The following table gathers 10 crystals that contain potassium, together with their band gaps as calculated at the WC level in Elk 10.4.9. Before these calculations, all structures were relaxed with a different method, PBEsol. The column with the mean atomic mass is derived from the formula and does not come from the calculations.

```
crystal,structure,band gap (eV),mean atomic mass (u)
CsKNa2,P4/mmm,0.000,54
KSr2AsBr2,P-6m2,0.597,75
CsK2Na,P4/mmm,0.000,59
KMgF3,cubic perovskite,7.197,24
K2AuP,Cmcm,0.820,77
KNi2Se2,I4/mmm,0.000,63
KZnP,P-6m2,0.826,45
KZnAs,P6_3/mmc,0.360,60
KLi,CsCl type,0.000,23
KLaS2,R-3m,2.547,61
```

For this set of crystals, the band gap neither rises nor falls in any recognisable way with the mean atomic mass.